Density of states near the Fermi level, degree of spin polarisation near the Fermi level and net spin moment per atom of crystals that contain bismuth

The following density of states near the Fermi level, degree of spin polarisation near the Fermi level and net spin moment per atom values were obtained from VASP 6.6.1 calculations with r2SCAN. The set comprised 12 crystals that contain bismuth. The crystal structures had been relaxed with PBEsol beforehand. No calculation was needed for the mean atomic mass, which followed from the formula.

| crystal | structure | DOS within 0.2 eV of the Fermi level (states/eV per atom) | mean atomic mass (u) | degree of spin polarisation (%) | net moment per atom (μB) |
|---|---|---|---|---|---|
| TiMn2BiO6 | R3 | 0.403 | 46.27 | 100 | 0.100 |
| LaRu2BiO6 | R32 | 0.430 | 64.60 | 99 | 0.200 |
| RuBiO3 | R3m | 0.310 | 71.61 | 93 | 0.201 |
| Sr2RuBiO6 | P4/mmm | 0.301 | 58.13 | 70 | 0.203 |
| VBiTe4 | C2/m | 0.734 | 128.39 | 32 | 0.254 |
| Zr2FeBiTe2 | P-4m2 | 0.519 | 117.08 | 10 | 0.287 |
| ScFeBi2O6 | C2/m | 0.085 | 61.48 | 26 | 0.491 |
| Fe2BiSbO6 | R3 | 0.352 | 53.84 | 100 | 0.600 |
| FeRuBi2O6 | P4/mmm | 0.239 | 67.09 | 59 | 0.619 |
| InCo6BiN2 | P4/mmm | 0.545 | 70.54 | 61 | 0.628 |
| FeBiBr | Pmn2_1 | 0.507 | 114.91 | 10 | 0.782 |
| MnCrBiP | P3m1 | 0.656 | 86.72 | 26 | 1.425 |

In most cases, the crystals with the higher density of states near the Fermi level also showed the higher mean atomic mass. The trend did not hold for TiMn2BiO6 compared with FeRuBi2O6. Although TiMn2BiO6 had the higher density of states near the Fermi level (0.403 states/eV per atom versus 0.239 states/eV per atom), its mean atomic mass (46.27 u) was lower than that of FeRuBi2O6 (67.09 u).